### Results for crystals of space group P4mm that contain phosphorus: formation energy, density and volume per atom

For 11 crystals of space group P4mm that contain phosphorus I computed the formation energy, density and volume per atom with MACE-MPA-0 in MACE 0.3.16. The table gives the results. Unlike the other columns, the mean atomic mass follows directly from the formula.

| crystal | formation energy (eV/atom) | mean atomic mass (u) | density (g/cm³) | volume per atom (Å³) |
|---|---|---|---|---|
| Ba2ZrHfP4 | -1.035 | 83.53 | 4.759 | 29.1 |
| Sr2Pd4SbAs2P | -0.769 | 90.35 | 7.253 | 20.7 |
| Ta4PBr | -0.299 | 139.11 | 11.695 | 19.8 |
| Nb4PBr | -0.360 | 80.42 | 6.846 | 19.5 |
| BaNi2AsP | -0.653 | 72.12 | 6.193 | 19.3 |
| NaTi2PC | -0.413 | 32.34 | 2.778 | 19.3 |
| Mn2Cd2AsP | -0.102 | 73.43 | 7.207 | 16.9 |
| TaSbP2O10 | -1.653 | 37.47 | 4.031 | 15.4 |
| Cu4AsP | 0.017 | 60.01 | 7.206 | 13.8 |
| LaB5P | -0.391 | 31.99 | 4.466 | 11.9 |
| SmB5P | -0.336 | 33.63 | 4.703 | 11.9 |

The volume per atom and the mean atomic mass tend to go together: a larger volume per atom mostly comes with a higher mean atomic mass. One exception is NaTi2PC: its volume per atom is larger than that of Cu4AsP (19.3 Å³ against 13.8 Å³), yet its mean atomic mass is lower (32.34 u against 60.01 u). Ba2ZrHfP4 likewise does not follow the tendency when compared with Ta4PBr. Its volume per atom is larger (29.1 Å³ versus 19.8 Å³), but its mean atomic mass is lower (83.53 u versus 139.11 u). Nb4PBr and NaTi2PC are almost equal in volume per atom, at 19.5 Å³ and 19.3 Å³. Their mean atomic masses, 80.42 u and 32.34 u, are clearly apart.